For 6 crystals that contain copper, the following table gives the net spin moment per atom and band gap as calculated with HSE06 in the unnamed code. The calculations start from crystal structures relaxed with r2SCAN. The mean atomic mass in the table is not a result of the calculations but follows from the formula.

| crystal | mean atomic mass (u) | net moment per atom (μB) | band gap (eV) |
|---|---|---|---|
| Na4CuPdF8 (P-1) | 29.57 | 0.07 | 3.47 |
| ZrCuF6 (Fm-3m) | 33.59 | 0.12 | 0.00 |
| Nb2Cu3O8 (P-1) | 38.80 | 0.23 | 2.86 |
| TiAlCu (Imma) | 46.13 | 0.49 | 0.00 |
| V3Cu (Pm-3n) | 54.09 | 0.63 | 0.00 |
| CuPb2TeO6 (I4/m) | 70.15 | 0.10 | 2.75 |

V3Cu has the largest net spin moment per atom in the table, 0.63 μB, and Na4CuPdF8 has the smallest, 0.07 μB. Crystals with a larger net spin moment per atom tend to have a smaller band gap, though the relation is not strict. Compared with ZrCuF6, Nb2Cu3O8 has a larger net spin moment per atom, 0.23 μB against 0.12 μB, but a band gap that is larger, 2.86 eV against 0.00 eV.